Table of band gap, formation energy and effective electron mass for crystals of space group P2_1/m that contain nitrogen

We look at 6 crystals of space group P2_1/m that contain nitrogen in this table. The band gap, formation energy and effective electron mass were calculated with PBE, using CP2K. No calculation is behind the mean atomic mass. You can read it off the formula.

\begin{tabular}{lrrrr}
\hline
crystal & mean atomic mass (u) & band gap (eV) & formation energy (eV/atom) & electron mass (mₑ) \\
\hline
HfSiGeN4 & 48 & 2.2 & -0.84 & 0.5 \\
KH2N & 14 & 2.1 & -0.36 & 0.5 \\
Hf2GeN4 & 69 & 1.5 & -1.10 & 0.4 \\
SiGeSnN4 & 39 & 1.6 & -0.15 & 0.3 \\
YGa2N3 & 45 & 1.1 & -0.60 & 0.2 \\
Ge2SnN4 & 46 & 1.0 & 0.24 & 0.2 \\
\hline
\end{tabular}

The largest band gap belongs to HfSiGeN4 (2.2 eV). The smallest band gap belongs to Ge2SnN4 (1.0 eV). Crystals with a larger effective electron mass tend to have a larger band gap as well. Hf2GeN4 and SiGeSnN4 break the pattern. Hf2GeN4 has the larger effective electron mass, at 0.4 mₑ against 0.3 mₑ. Its band gap, 1.5 eV, is smaller than the 1.6 eV of SiGeSnN4.